**Band gaps across crystals of space group R3 that contain oxygen**

For 8 crystals of space group R3 that contain oxygen we calculated the band gaps with LDA in CP2K, and the results are gathered in the table below. The crystal structures used here had been relaxed beforehand with PBEsol. The mean atomic mass in the table was not calculated but simply worked out from each formula.

```
crystal    mean atomic mass (u)  band gap (eV)
ScAl2GaO6                    26          4.546
Sc3GaO6                      30          4.162
Sc3InO6                      35          3.918
TiAl3O6                      22          0.000
Sc3AlO6                      26          4.302
Sc2FeBiO6                    45          0.974
ZrTiCd2O6                    46          2.138
InFe3O6                      38          0.550
```

Knowing the mean atomic mass of a crystal here does not tell you much about its band gap, since the two are not related in any obvious way. The largest band gap in the table belongs to ScAl2GaO6 (4.546 eV), and the smallest to TiAl3O6 (0.000 eV).

If we separate out the 5 crystals that contain scandium, their mean band gap is 3.580 eV, against 0.896 eV for the remainder of the table. The series Sc3AlO6 4.302 eV, Sc3GaO6 4.162 eV, Sc3InO6 3.918 eV replaces one element by the next heavier one in its group, and the band gap decreases each time.